### Density, transverse speed of sound, volume per atom and bulk modulus of crystals that contain indium

Below are density, transverse speed of sound, volume per atom and bulk modulus of 14 crystals that contain indium, calculated with PET-MAD-S 1.6 using UPET 0.3.1.

```
crystal                density (g/cm³)  transverse speed of sound (km/s)  volume per atom (Å³)  bulk modulus (GPa)
InAuPdPt (Pmm2)                  15.05                              1.74                 16.91                 139
InSb (wurtzite)                   5.62                              1.90                 34.97                  44
In4Sb3As (P-4m2)                  5.62                              2.00                 33.22                  46
Ga3In3Sb5As (Cm)                  5.56                              2.11                 30.81                  46
Ga2In4Sb3As3 (C2)                 5.59                              2.17                 29.45                  50
Al2In4Sb4PN (P-4m2)               5.24                              2.21                 27.61                  58
AlInSe3 (R32)                     5.44                              2.25                 23.10                  74
AlGaIn2Sb2As2 (P-4m2)             5.22                              2.29                 28.64                  53
Ga2In2SbP3 (R3m)                  4.86                              2.52                 24.93                  61
Al2Ga2InAs5 (Imm2)                4.74                              2.78                 23.92                  64
Al2InAsP4 (P3m1)                  3.43                              2.84                 22.23                  70
ScIn5N6 (P31m)                    6.31                              2.89                 15.42                 136
Al2GaInP4 (Pm)                    3.47                              3.49                 21.69                  76
YScInN3 (Imm2)                    6.24                              4.14                 12.89                 182
```

The highest transverse speed of sound belongs to YScInN3 (4.14 km/s) and the lowest to InAuPdPt (1.74 km/s). A larger volume per atom usually goes with a lower transverse speed of sound. One exception is AlGaIn2Sb2As2. Its volume per atom is larger than that of InAuPdPt (28.64 Å³ vs 16.91 Å³), but its transverse speed of sound is higher (2.29 km/s vs 1.74 km/s). Mean transverse speed of sound: 3.08 km/s for the 3 crystals that contain nitrogen, 2.37 km/s for the others.